**Calculated surface energy, maximum atomic spin moment and work function for films that contain cobalt**

The table listed the surface energy, maximum atomic spin moment and work function of 12 films that contain cobalt, calculated with PBE in VASP 6.6.1.

```
crystal        crystal structure    film  surface energy (J/m²)  max. spin moment of an atom (μB)  work function (eV)
CoSi(110)              CsCl type  11.8 Å                   0.87                             0.666               4.833
Fe3Co2Ni(100)               Cmmm   7.8 Å                   2.19                             2.962               4.725
CoIr(10-10)            NiAs type   4.6 Å                   2.23                             1.806               5.191
AlCo(010)                   C2/m   7.7 Å                   2.03                             1.256               4.651
Al4Co(10-11)                R-3m   4.9 Å                   1.12                             0.883               4.184
MnCo2Ni(110)                Pmm2   8.2 Å                   1.95                             3.633               4.688
Fe2CoNi(110)                Pmmm   6.2 Å                   2.09                             2.860               4.816
CoNiPt(010)                 Imm2   9.1 Å                   2.19                             1.981               4.896
Nb3Co8(100)                 C2/m   8.0 Å                   2.56                             1.489               4.254
Co5NiRu(010)                  Cm   6.3 Å                   2.42                             1.900               4.519
CoPd(001)                  Fd-3m   7.5 Å                   1.65                             2.007               4.767
CoRh(11-20)              WC type   8.0 Å                   2.29                             2.066               4.409
```

The surface energy and the maximum atomic spin moment showed no evident connection among these crystals. Taken separately, the 5 crystals that contain nickel averaged 2.667 μB in maximum atomic spin moment, while the others averaged 1.453 μB. MnCo2Ni(110) showed the largest maximum atomic spin moment in the table (3.633 μB), while the smallest maximum atomic spin moment, 0.666 μB, was found for CoSi(110).